Sheets that contain zirconium: density of states near the Fermi level and mean nearest-neighbour distance

The table below lists the density of states near the Fermi level and mean nearest-neighbour distance of 6 sheets that contain zirconium. All values were calculated with LDA in SIESTA.

| crystal | form | DOS within 0.2 eV of the Fermi level (states/eV per atom) | mean nearest-neighbour distance (Å) |
|---|---|---|---|
| ZrMoP2Cl2 | single layer | 0.711 | 2.45 |
| ZrSnSe2S2 | 2 layers | 0.202 | 2.57 |
| ZrSe3 | single layer | 0.168 | 2.57 |
| ZrNbSnSe6 | single layer | 0.284 | 2.62 |
| ZrSnSe4 | single layer | 0.219 | 2.69 |
| ZrTeSe | 2 layers | 0.235 | 2.73 |

Sorting the crystals by mean nearest-neighbour distance did not bring them into any recognisable order of density of states near the Fermi level. ZrMoP2Cl2 had the highest density of states near the Fermi level of all the crystals, 0.711 states/eV per atom, whereas the density of states near the Fermi level of ZrSe3 was the lowest, 0.168 states/eV per atom.